**Table of change in volume per atom and distance to the site's neighbours: aluminium-doped crystals that contain oxygen**

Values: change in volume per atom and distance to the site's neighbours of 12 aluminium-doped crystals that contain oxygen, obtained from PET-OMat-S+D3(BJ) calculations run in UPET 0.3.1.

```
crystal    crystal structure                                                                defect  change in volume (%)  mean distance to neighbours (Å)
SiGeO4                C222_1                                            Al-doped, cell of 24 atoms                  3.00                           1.7527
CaMgC2O6                 R-3                                            Al-doped, cell of 40 atoms                  2.82                           1.6959
SiO2                P4_2/mnm                                            Al-doped, cell of 24 atoms                  1.86                           1.8621
Li2SiO3               Cmc2_1                                            Al-doped, cell of 36 atoms                  1.13                           1.7609
MgZnO2                  Pmma                                            Al-doped, cell of 32 atoms                  0.18                           1.8935
Si3GeO8                 Cmmm                                            Al-doped, cell of 48 atoms                  0.04                           1.8789
Si2GeO6                   C2                                            Al-doped, cell of 36 atoms                  0.04                           1.7510
ZnCdO2                  P3m1  Al-doped, −2.4% biaxial strain in the (0001) plane, cell of 36 atoms                 -0.10                           1.8047
Mg2ZnO3                P-6m2                                            Al-doped, cell of 36 atoms                 -0.12                           1.8987
Hg2SiO4                 Fddd                                            Al-doped, cell of 28 atoms                 -0.85                           1.7788
Mg2HfGeO6                 R3                                            Al-doped, cell of 40 atoms                 -1.33                           1.9514
PbO2                    Pa-3                                            Al-doped, cell of 48 atoms                 -2.76                           1.9729
```

The distance to the site's neighbours mostly falls as the change in volume per atom rises: a larger change in volume per atom tends to come with a smaller distance to the site's neighbours. Al-doped MgZnO2 goes against this: its change in volume per atom is larger than that of Al-doped Hg2SiO4 (0.18 % against -0.85 %), yet its distance to the site's neighbours is larger (1.8935 Å against 1.7788 Å). At the extremes of distance to the site's neighbours stand Al-doped PbO2 with 1.9729 Å and Al-doped CaMgC2O6 with 1.6959 Å.